Band gaps of crystals that contain oxygen: calculated values

The band gaps of 12 crystals that contain oxygen were obtained from PW91 calculations performed with GPAW and are collected in the table. All structures had been relaxed previously, using r2SCAN. The column for the mean atomic mass is given by the formula and does not depend on the calculations. It is known that PW91 usually underestimates band gaps relative to measurement. The possibility of making all of these crystals is not shown by these calculations, and some of the crystals exist only on paper.

```
crystal             band gap (eV)  mean atomic mass (u)
CO2 (P6_222)                  6.3                 14.67
Zr2Si2SO7 (Cm)                2.8                 31.89
HfSnPb2O6 (Pmm2)              2.8                 80.76
MoPb2O5 (C2/m)                2.7                 73.79
Hf2TiPb3O9 (Pm)               2.6                 78.03
V2ZnO6 (C2/m)                 2.2                 29.25
HfTi2Pb3O9 (Cmmm)             2.1                 69.32
ScTaPb2O6 (P4/mmm)            2.1                 73.63
ZrSi4Sn3S2O14 (Pm)            1.4                 35.33
Bi2SeO2 (I4/mmm)              0.4                105.79
TiNbO4 (Pmn2_1)               0.0                 34.13
Sr2LaZrO6 (Fm-3m)             0.0                 50.14
```

The band gap and the mean atomic mass appear to be unrelated within this set.